Table of minimum optical phonon frequency and estimated Vickers hardness for crystals of space group Imm2

This table contains 9 crystals of space group Imm2 together with their minimum optical phonon frequency and estimated Vickers hardness. None of the values were taken from elsewhere, since I calculated all of them with PET-MAD-S 1.6 in UPET 0.3.1.

| crystal | min. optical phonon at Γ (cm⁻¹) | estimated Vickers hardness (GPa) |
|---|---|---|
| Ga2BP3 | 115 | 11 |
| Al2GaP3 | 117 | 7 |
| Al5As2P3 | 83 | 7 |
| Ga2InAsN2 | 73 | 6 |
| AlGa2As2P | 79 | 6 |
| Al5As4P | 78 | 6 |
| In3AsPN | 52 | 5 |
| In5SbP4 | 44 | 4 |
| In3AsP2 | 60 | 4 |

The minimum optical phonon frequency ranges from 44 cm⁻¹ for In5SbP4 to 117 cm⁻¹ for Al2GaP3. In general I found that a higher minimum optical phonon frequency goes together with a higher estimated Vickers hardness, but not in every case.

An example that breaks the pattern is Al2GaP3 compared with Ga2BP3. Its minimum optical phonon frequency (117 cm⁻¹) is higher than that of Ga2BP3 (115 cm⁻¹), and still its estimated Vickers hardness (7 GPa) is lower than the 11 GPa of Ga2BP3. I split the table into the 4 crystals that contain indium and the rest. The first group has a mean minimum optical phonon frequency of 57 cm⁻¹, the second one of 94 cm⁻¹. The minimum optical phonon frequency is almost equal for Ga2BP3 (115 cm⁻¹) and Al2GaP3 (117 cm⁻¹). Their estimated Vickers hardness, however, differs clearly: 11 GPa for Ga2BP3 and 7 GPa for Al2GaP3.